# The bulk modulus, density, elastic constant C33 and Poisson's ratio of crystals that contain zirconium

Using PBE calculations run in VASP 6.6.1, the bulk modulus, density, elastic constant C33 and Poisson's ratio were determined for 13 crystals that contain zirconium. The results are shown below.

```
crystal              bulk modulus (GPa)  density (g/cm³)  C33 (GPa)  Poisson's ratio
ZrVC2 (P4/mmm)                   241.35             6.19        529             0.21
ZrVN2 (P4/mmm)                   231.32             6.55        510             0.25
ZrTiC2 (P4/mmm)                  228.00             5.77        478             0.21
ZrRuSi2 (P4/mmm)                 166.16             6.75        245             0.42
Mg2ZrHfO6 (P4/mmm)               163.37             5.04        342             0.31
Zr2SN2 (P6_3/mmc)                160.07             5.49        252             0.31
BaZr2PbO6 (P4/mmm)               153.10             6.92        294             0.27
Sr3Zr2SnO9 (P4/mmm)              149.36             5.46        303             0.25
ZrWSi (P3m1)                     147.60             9.17        235             0.39
Zr8O13 (R-3)                     143.86             5.06        203             0.32
Ca2ZrPbO6 (P4/mmm)               136.71             5.37        269             0.29
ZrHfPb2O6 (R3m)                  124.06             8.73        182             0.30
ZrAl3 (I4/mmm)                   103.00             4.09        203             0.18
```

Of the crystals listed, ZrVC2 has the highest bulk modulus (241.35 GPa), while the lowest bulk modulus belongs to ZrAl3 (103.00 GPa). The elastic constant C33 and the bulk modulus broadly rise together. Where the elastic constant C33 is higher, the bulk modulus is usually higher too. Comparing Sr3Zr2SnO9 with ZrRuSi2 shows a departure from the tendency: Sr3Zr2SnO9 has the higher elastic constant C33 (303 GPa versus 245 GPa) but the lower bulk modulus (149.36 GPa versus 166.16 GPa). A further exception is found in Ca2ZrPbO6 and ZrWSi. With 269 GPa, Ca2ZrPbO6 has a higher elastic constant C33 than ZrWSi, which has 235 GPa, but the bulk modulus of Ca2ZrPbO6, 136.71 GPa, is lower than the 147.60 GPa of ZrWSi.